## Crystals that contain nickel: mean nearest-neighbour distance and density

What follows is a table of 16 crystals that contain nickel together with their mean nearest-neighbour distance and density. The values are not measured but calculated, using PET-OMAD-S as implemented in UPET 0.3.1. The mean atomic mass in the table is not a result of the calculations but follows directly from the chemical formula.

```
crystal,mean atomic mass (u),mean nearest-neighbour distance (Å),density (g/cm³)
InNiPd2 (F-43m),97,2.6753,10.88
NiPdPt2Si4 (Pm),83,2.3752,9.86
Ni4GeSn (P-6m2),71,2.4101,9.45
InNi2Sb (Pmn2_1),88,2.5552,9.11
NiPdGe2 (Pmn2_1),78,2.4083,8.84
TlNi2Se2 (I4/mmm),96,2.5349,8.38
ZrNi (Pnma),75,2.6240,7.74
TlNi2S2 (I4/mmm),77,2.4252,7.41
NbNiSi (half-Heusler),60,2.4309,6.75
Al3Ni2Cu3 (C2/m),49,2.3971,6.61
Y5Ni2Bi (I4/mcm),96,2.8932,6.61
Mg4Ni3AgSb4 (P-43m),72,2.6282,6.27
Ni3O4 (Fd-3m),34,1.8884,6.19
FeNi2O4 (spinel),34,1.8372,6.18
Co3NiSi8 (C2/m),38,2.2927,5.07
FeNi4CuS8 (F-43m),44,2.1730,5.01
```

Of the crystals listed, Y5Ni2Bi has the largest mean nearest-neighbour distance, 2.8932 Å, and FeNi2O4 the smallest, at 1.8372 Å. Comparing the mean atomic mass with the mean nearest-neighbour distance, one finds that the two mostly rise together, a higher mean atomic mass going with a larger mean nearest-neighbour distance in most of the table. The tendency does not hold everywhere. Compared with NbNiSi, NiPdPt2Si4 has the higher mean atomic mass (83 u against 60 u) but a mean nearest-neighbour distance that is smaller, 2.3752 Å against 2.4309 Å.